Listed here are 15 point defects in crystals that contain arsenic with their distance to the site's neighbours, change in volume per atom and substitution energy, as calculated with PET-OMAD-S in UPET 0.3.1.

| crystal | crystal structure | defect | mean distance to neighbours (Å) | change in volume (%) | substitution energy (eV) |
|---|---|---|---|---|---|
| MgGeAs2 | I-42d | Be-doped, cell of 40 atoms | 2.3196 | −2.123 | 0.709 |
| Ga2In3As5 | R3m | Zn-doped, cell of 30 atoms | 2.4394 | −1.689 | 0.290 |
| Al3Ga2As5 | R3m | Zn-doped, cell of 30 atoms | 2.4408 | 0.008 | 0.659 |
| AlBAs2 | R3m | Zn-doped, cell of 28 atoms | 2.4475 | 2.717 | −1.148 |
| AlGa2In3As6 | P3m1 | Ge-doped, cell of 36 atoms | 2.5009 | 0.162 | 1.243 |
| BaCu2As2 | I4/mmm | Pd-doped, cell of 25 atoms | 2.5097 | 0.395 | −0.587 |
| AlGa2As2N | Imm2 | Sn-doped, cell of 30 atoms | 2.5424 | 1.735 | 0.899 |
| Al2AsP | R3m | Se-doped, cell of 28 atoms | 2.5425 | 0.748 | −0.277 |
| CaMgAsBr | Pmm2 | P-doped, cell of 32 atoms | 2.5798 | −0.413 | −0.031 |
| AlGa3SbAs3 | P3m1 | Sn-doped, cell of 32 atoms | 2.6284 | 1.566 | 0.694 |
| GaAs | zinc blende | Te-doped, cell of 32 atoms | 2.6763 | 1.721 | 0.223 |
| MgSnAsP | I2_12_12_1 | Bi-doped, cell of 32 atoms | 2.6972 | 1.076 | 1.153 |
| In4As3P | Pmm2 | Te-doped, cell of 32 atoms | 2.8651 | 1.611 | −0.117 |
| In3Sb2As | P-3m1 | Se-doped, cell of 24 atoms | 2.9031 | 0.582 | −0.785 |
| ZrAs | P6_3/mmc | Pb-doped, cell of 32 atoms | 2.9198 | 1.500 | 2.031 |

The highest substitution energy in the table belongs to Pb-doped ZrAs (2.031 eV), the lowest to Zn-doped AlBAs2 (−1.148 eV). In this table the substitution energy and the change in volume per atom show no clear relation. The defects are neutral, and their energies are for atoms exchanged with the pure elements.